**Calculated mean nearest-neighbour distance and surface energy of films that contain oxygen**

The mean nearest-neighbour distance and surface energy of 10 films that contain oxygen were calculated with MACE-MPA-0, using MACE, and are collected in the table.

| crystal | crystal structure | film | mean nearest-neighbour distance (Å) | surface energy (J/m²) |
|---|---|---|---|---|
| LaSO(110) | Cmce | 10.7 Å | 2.23 | 0.9 |
| MgTiO3(100) | C2/m | 19.0 Å | 1.88 | 0.2 |
| SrCuO2(001) | Cmcm | 4.0 Å | 2.02 | 0.8 |
| Zn2SiO4(010) | Pbam | 14.0 Å | 1.86 | 0.8 |
| Cu2P2O7(110) | C2/m | 5.2 Å | 1.61 | 0.3 |
| Mg3ZnO4(100) | I4/mmm | 10.7 Å | 2.12 | 0.7 |
| CsInO2(11-20) | P6_3/mmc | 6.8 Å | 2.31 | 0.2 |
| SnO2(001) | rutile | 8.1 Å | 2.03 | 1.9 |
| AlInO3(10-10) | P6_3/mmc | 5.7 Å | 1.91 | 0.8 |
| Ag2PdO2(100) | Immm | 9.2 Å | 2.13 | 1.1 |

No clear link between the surface energy and the mean nearest-neighbour distance can be seen here. CsInO2(11-20) has the largest mean nearest-neighbour distance in the table (2.31 Å) and Cu2P2O7(110) the smallest (1.61 Å).